Each row of the table is one of 7 crystals of space group P4/mmm that contain silver, and the columns give its net spin moment per atom and c-axis Drude plasma energy. The numbers were calculated in VASP 6.6.1 with PBEsol.

| crystal | net moment per atom (μB) | c-axis Drude plasma energy (eV) |
|---|---|---|
| FeAg | 1.4 | 6.81 |
| Co2AgIr | 1.1 | 6.55 |
| AgRh | 0.3 | 5.38 |
| AgIr | 0.2 | 5.16 |
| TiAgPt2 | 0.2 | 4.35 |
| Al2CoAg | 0.1 | 6.20 |
| Ag2PtIr | 0.1 | 4.15 |

Across the table, a larger net spin moment per atom tends to go with a higher c-axis Drude plasma energy. AgIr and Al2CoAg are an example where the tendency fails: the net spin moment per atom of AgIr is larger (0.2 μB against 0.1 μB), and still its c-axis Drude plasma energy, 5.16 eV, is lower than the 6.20 eV found for Al2CoAg.